For 10 crystals of space group P2/m that contain chlorine I ran PBE calculations in VASP 6.6.1. The table gives the resulting formation energy, density and band gap. Volumes from PBE tend to be a little too large. The densities are therefore slightly too low. Whether each of these crystals can be made is open. Calculations of this kind do not answer it, and some crystals are purely theoretical.

```
crystal     formation energy (eV/atom)  density (g/cm³)  band gap (eV)
ZrPtSb2Cl2                     -0.3801            6.346           0.00
Ti4HCl                         -0.2682            4.395           0.00
SnPbPCl                        -0.4102            5.890           0.00
HfPtP2Cl2                      -0.4538            6.647           0.00
TiPtP2Cl2                      -0.3636            5.159           0.00
ZrPtP2Cl2                      -0.4717            5.509           0.00
GaCdS2Cl                       -0.5275            3.887           0.69
Y4PClO4                        -3.0297            4.735           1.34
GeSnPb2Cl8                     -0.9931            4.441           2.62
Cs5RbCl6                       -1.9416            3.662           4.95
```

The formation energy is highest for Ti4HCl, with -0.2682 eV/atom, and lowest for Y4PClO4, with -3.0297 eV/atom. The band gap and the formation energy tend to move in opposite directions here. One exception: GeSnPb2Cl8 has a larger band gap than Y4PClO4, 2.62 eV against 1.34 eV, but its formation energy is higher, -0.9931 eV/atom against -3.0297 eV/atom. Mean formation energy: -0.4173 eV/atom for the 4 crystals that contain platinum, -1.1950 eV/atom for the rest.